For 11 crystals of space group P2_1/m, maximum atomic spin moments were calculated with r2SCAN, using VASP. The results are collected below. The crystal structures had been relaxed with PBE+U before these calculations. Unlike the other values, the mean atomic mass comes directly from the formula.

```
crystal     max. spin moment of an atom (μB)  mean atomic mass (u)
CsYCoF6                                 2.71                 43.86
CoCu2O3                                 2.65                 39.00
LaV3O9                                  0.00                 33.52
Mn2As3O10                               4.20                 32.98
RbV3O8                                  0.00                 30.52
VNiO3F                                  1.66                 29.44
Ni2AsP2O10                              1.83                 27.62
KV3O8                                   0.00                 26.66
NaV3O8                                  0.00                 25.32
Mn2P3O10                                4.24                 24.19
Cr2S3O10                                3.73                 24.01
```

With maximum atomic spin moments of 4.20 μB and 4.24 μB, Mn2As3O10 and Mn2P3O10 are close in maximum atomic spin moment. Their mean atomic masses, 32.98 u and 24.19 u, differ clearly. Compared crystal by crystal, maximum atomic spin moment and mean atomic mass follow no recognizable pattern. Splitting the table by whether the crystals contain vanadium gives a mean maximum atomic spin moment of 0.33 μB for those 5 and 3.23 μB for the others.